### Work function and density of states near the Fermi level of films with (100) faces that contain arsenic

The 6 films with (100) faces that contain arsenic in the table are listed with their work function and density of states near the Fermi level. These were obtained from calculations with PBE in Quantum ESPRESSO. Before these calculations, the structures were relaxed with PBEsol.

\begin{tabular}{lrrrr}
\hline
crystal & crystal structure & film & work function (eV) & DOS within 0.2 eV of the Fermi level (states/eV per atom) \\
\hline
WMoSi2As2(100) & – & 8 Å, As at the surface & 4.725 & 0.72 \\
BaNi2As2(100) & I4/mmm & 12.2 Å & 3.598 & 0.67 \\
TaNbAsP(100) & Imm2 & 8.4 Å & 4.720 & 0.61 \\
BaPd2As2(100) & I4/mmm & 8.9 Å & 3.615 & 0.39 \\
NbSiAs(100) & P4/nmm & 13.9 Å & 4.405 & 0.37 \\
NiAs2(100) & Pnnm & 11.8 Å & 4.716 & 0.33 \\
\hline
\end{tabular}

For these crystals, the density of states near the Fermi level gives no clear indication of the work function. The density of states near the Fermi level ranges from 0.33 states/eV per atom for NiAs2(100) to 0.72 states/eV per atom for WMoSi2As2(100).